Calculated electron affinity, ionisation energy and band gap of films that contain bismuth

This table holds calculated electron affinity, ionisation energy and band gap for 6 films that contain bismuth. The method is r2SCAN, the program VASP. Before these calculations, all structures had been relaxed with PBEsol.

| crystal | crystal structure | film | electron affinity (eV) | ionisation energy (eV) | band gap (eV) |
|---|---|---|---|---|---|
| BiSbTe2S(010) | Pm | 14.7 Å | 4.3 | 5.0 | 0.7 |
| TlBiTeSe(11-20) | R3m | 6.6 Å | 4.1 | 4.5 | 0.4 |
| NaBiS2(100) | Fdd2 | 9.9 Å | 3.8 | 4.9 | 1.1 |
| CuBiTeO(100) | P4/nmm | 8.0 Å | 3.6 | 3.9 | 0.2 |
| CaMg2Bi2(11-20) | P-3m1 | 9.5 Å | 3.2 | 4.3 | 1.0 |
| Sc2BiBrO4(101) | P4/mmm | 7.2 Å | 2.3 | 5.6 | 3.2 |

Sc2BiBrO4(101) has the largest band gap, 3.2 eV, and CuBiTeO(100) the smallest, 0.2 eV. The ionisation energy mostly rises with the band gap: a larger band gap tends to mean a higher ionisation energy. Exceptions exist. For NaBiS2(100), the band gap is 1.1 eV and the ionisation energy 4.9 eV, for BiSbTe2S(010) they are 0.7 eV and 5.0 eV, so the band gap of NaBiS2(100) is larger while its ionisation energy is lower.